### Mean nearest-neighbour distance and density of states near the Fermi level across crystals of space group P2/m that contain silicon

I ran PBEsol calculations in VASP on 8 crystals of space group P2/m that contain silicon, and the table below collects their mean nearest-neighbour distance and density of states near the Fermi level.

| crystal | mean nearest-neighbour distance (Å) | DOS within 0.2 eV of the Fermi level (states/eV per atom) |
|---|---|---|
| Zr4Si3Ge | 2.72 | 0.40 |
| Au3Pd2Si3Bi2 | 2.56 | 0.32 |
| Cu2Au3Pd2Si3 | 2.46 | 0.32 |
| Si3Pb | 2.43 | 0.12 |
| Hf4Si3Ge | 2.71 | 0.44 |
| LaAlAu3Si | 2.75 | 0.36 |
| Ti4Si3Ge | 2.60 | 0.52 |
| BaNaSi4 | 2.63 | 0.35 |

Crystals with a larger mean nearest-neighbour distance mostly have a higher density of states near the Fermi level as well, though not in every case. Compare LaAlAu3Si with Ti4Si3Ge: LaAlAu3Si has the larger mean nearest-neighbour distance (2.75 Å versus 2.60 Å), but a density of states near the Fermi level (0.36 states/eV per atom) that is lower than that of Ti4Si3Ge (0.52 states/eV per atom). For the 3 entries that contain germanium, the mean density of states near the Fermi level comes to 0.45 states/eV per atom. For the others it is 0.29 states/eV per atom.

I cannot tell from these calculations whether all the crystals listed can be made. Some of them exist only on paper.